What the table holds is the minimum direct gap, effective electron mass and effective hole mass of 9 crystals of three elements, and every value comes from a PBEsol+U calculation run in SIESTA.

```
crystal	structure	minimum direct gap (eV)	electron mass (mₑ)	hole mass (mₑ)
NaCoO2	R-3m	2.4	1.080	3.168
CaCo2S4	spinel	1.5	0.582	2.336
Li6ZnO4	P4_2/nmc	3.6	0.545	1.742
HfSiO4	Cmmm	1.7	0.515	1.646
Li6CdO4	P4_2/nmc	2.7	0.507	1.646
Li6HgO4	P4_2/nmc	1.9	0.497	1.973
MgTiO3	R3m	3.1	0.396	1.450
SiGeO4	Cmmm	2.6	0.328	1.256
CuInS2	P6_3/mmc	1.2	0.192	0.682
```

Broadly, crystals with a larger effective electron mass also have a larger effective hole mass, though not every pair follows this. One exception is HfSiO4 against Li6HgO4: HfSiO4 has the larger effective electron mass (0.515 mₑ against 0.497 mₑ), yet its effective hole mass is smaller, 1.646 mₑ against 1.973 mₑ. Nothing in the table has an effective electron mass above that of NaCoO2, 1.080 mₑ, or below that of CuInS2, 0.192 mₑ. Look at this series, where one element moves down its group and nothing else changes: Li6ZnO4 0.545 mₑ, Li6CdO4 0.507 mₑ, Li6HgO4 0.497 mₑ. The effective electron mass goes down every time.